Here are 12 crystals that contain chlorine. The columns show elastic constant C11, density, elastic constant C44 and elastic constant C12. These are calculated values. The method is PBEsol, and the program is the unnamed code.

| crystal | C11 (GPa) | density (g/cm³) | C44 (GPa) | C12 (GPa) |
|---|---|---|---|---|
| ScCu2N2Cl (P-6m2) | 198 | 5.19 | 33.0 | 90.9 |
| Pb2ClF3 (R3m) | 69 | 6.82 | 9.8 | 34.1 |
| Cs5RbCl6 (P-3m1) | 24 | 3.33 | 11.1 | 8.8 |
| Cs4HfGeCl12 (R-3m) | 20 | 3.69 | 5.4 | 7.2 |
| Cs6BrCl3O (R-3c) | 20 | 3.95 | 5.8 | 7.8 |
| Na5BrCl4 (I4/mmm) | 43 | 2.45 | 11.3 | 20.0 |
| LaBi2ClO4 (P4/mmm) | 161 | 7.82 | 12.1 | 76.7 |
| K4PCl (R-3m) | 24 | 1.65 | 6.3 | 8.9 |
| MgZr2P3Cl (P4/mmm) | 164 | 3.97 | 29.9 | 96.5 |
| KMnAgCl6 (P312) | 33 | 2.81 | 6.2 | 22.9 |
| CuAgCl2 (P3m1) | 48 | 4.73 | 4.2 | 37.2 |
| BaSrSbCl (P4/mmm) | 53 | 4.48 | 10.2 | 30.1 |

- LaBi2ClO4 has the highest density in the table, at 7.82 g/cm³. K4PCl has the lowest, at 1.65 g/cm³.
- A higher elastic constant C11 mostly goes with a higher density. The link is not strict.
- An exception is Na5BrCl4 compared with Cs6BrCl3O. Its elastic constant C11 is higher: 43 GPa versus 20 GPa. Its density is lower: 2.45 g/cm³ versus 3.95 g/cm³.
- Compare LaBi2ClO4 with MgZr2P3Cl. The elastic constant C11 is almost equal, 161 GPa against 164 GPa. The density is not: 7.82 g/cm³ against 3.97 g/cm³.